Using VASP with PBE, I obtained the maximum atomic spin moment and ionisation energy of 6 films that contain fluorine, listed in the table below.

```
crystal,crystal structure,film,max. spin moment of an atom (μB),ionisation energy (eV)
Na2FeCoF6(110),C2/m,8.9 Å,3.7,4.42
AlFeF5(100),Immm,5.4 Å,3.7,4.76
Rb2LiFeF6(11-20),P-3m1,6.1 Å,4.1,5.84
NaMnF4(001),P2_1/c,5.6 Å,3.6,6.95
LiCoF4(010),P2_1/c,7.2 Å,3.0,7.62
CoF3(10-10),R-3c,4.4 Å,3.0,8.30
```

Looking at the ionisation energies and maximum atomic spin moments together, a higher ionisation energy is mostly accompanied by a smaller maximum atomic spin moment. For Rb2LiFeF6(11-20) and Na2FeCoF6(110), the trend is reversed: Rb2LiFeF6(11-20) has the higher ionisation energy of the two (5.84 eV and 4.42 eV), but the maximum atomic spin moment of Rb2LiFeF6(11-20) (4.1 μB) is larger than that of Na2FeCoF6(110) (3.7 μB).